Calculated formation energy and minimum optical phonon frequency of crystals that contain fluorine

In SevenNet, with SevenNet-l3i5, the formation energy and minimum optical phonon frequency were calculated for 12 crystals that contain fluorine, and the table reports the results.

\begin{tabular}{lrr}
\hline
crystal & formation energy (eV/atom) & min. optical phonon at Γ (cm⁻¹) \\
\hline
Sr2CaF6 (Immm) & -3.9723 & 108 \\
Ca2OF2 (Cmmm) & -3.2786 & -75 \\
Dy2CF2 (P-3m1) & -2.4783 & 92 \\
Hf2Pb2N3F3 (Pmmm) & -1.5923 & -187 \\
Cs4KF5 (C2/m) & -2.6848 & 40 \\
LiPbOF (P4/nmm) & -1.6916 & -95 \\
RbKHg2F6 (P4/mmm) & -2.0088 & -72 \\
AlCuF4 (P-43m) & -2.5777 & 81 \\
Sr2Au2SeSF2 (P4mm) & -1.8505 & -95 \\
RbAgGeF6 (P3m1) & -2.3266 & -76 \\
Eu3In2O5F2 (I4/mmm) & -2.4442 & -109 \\
AlCuF4 (Cmmm) & -2.6199 & 28 \\
\hline
\end{tabular}

At -1.5923 eV/atom, the formation energy of Hf2Pb2N3F3 is the highest in the set. That of Sr2CaF6, -3.9723 eV/atom, is the lowest. In general, a higher formation energy goes with a lower minimum optical phonon frequency in this table.

An exception is Dy2CF2 against Ca2OF2: Dy2CF2 has the higher formation energy of the two (-2.4783 eV/atom against -3.2786 eV/atom), yet its minimum optical phonon frequency of 92 cm⁻¹ is higher than that of Ca2OF2 (-75 cm⁻¹). Another exception is RbKHg2F6 compared with Eu3In2O5F2. Although the formation energy of RbKHg2F6 is higher (-2.0088 eV/atom versus -2.4442 eV/atom), its minimum optical phonon frequency (-72 cm⁻¹) is higher than that of Eu3In2O5F2 (-109 cm⁻¹). Although the formation energy of Dy2CF2 (-2.4783 eV/atom) is close to that of Eu3In2O5F2 (-2.4442 eV/atom), the minimum optical phonon frequencies are clearly apart, 92 cm⁻¹ and -109 cm⁻¹. Negative entries in the phonon table stand for imaginary frequencies. Where one appears, the structure is not stable in the form considered. Calculations of this kind do not show whether all of these crystals can be made, and some exist only on paper.